## Calculated mean nearest-neighbour distance, band gap and maximum zone-centre phonon frequency without LO shift of crystals of three elements

For 9 crystals of three elements, the mean nearest-neighbour distance, band gap and maximum zone-centre phonon frequency without LO shift given below were calculated with PBE using VASP.

```
crystal   structure  mean nearest-neighbour distance (Å)  band gap (eV)  max. phonon at Γ, no LO shift (cm⁻¹)
KCuH3        I4/mcm                               1.8489            0.0                               1536.63
NaIO4        I4_1/a                               1.9317            1.9                                797.69
NaRhO2        Fd-3m                               2.1659            1.3                                506.37
TaAlN        P4/nmm                               2.3207            0.0                                613.25
Ni2AgSn     Heusler                               2.6812            0.0                                193.96
TiRe2Mo     Heusler                               2.7052            0.0                                274.91
In4Sb3As      P-4m2                               2.8109            0.0                                184.29
CaAgAs        P-62m                               2.8483            0.0                                226.32
PbSnS2         Pmm2                               2.8578            0.0                                129.69
```

The maximum zone-centre phonon frequency without LO shift ranges from 129.69 cm⁻¹ for PbSnS2 to 1536.63 cm⁻¹ for KCuH3. Where the mean nearest-neighbour distance is larger, the maximum zone-centre phonon frequency without LO shift is usually lower. TaAlN has a larger mean nearest-neighbour distance than NaRhO2 (2.3207 Å against 2.1659 Å), yet its maximum zone-centre phonon frequency without LO shift is higher, at 613.25 cm⁻¹ against 506.37 cm⁻¹.